### Calculated density and effective electron mass of crystals of space group P6_3/mmc

We calculated the density and effective electron mass of 6 crystals of space group P6_3/mmc. The method was PBE+D3(BJ), and the program was GPAW. The results are in the table.

```
crystal	density (g/cm³)	electron mass (mₑ)
MoSe2	7.14	0.52
Na3Sb	2.85	0.08
NaS	2.17	0.49
AlInO3	5.70	0.27
LiO	2.35	0.92
WS2	7.89	0.50
```

The density ranged from 2.17 g/cm³ for NaS to 7.89 g/cm³ for WS2. Density and effective electron mass showed no clear relation in this table.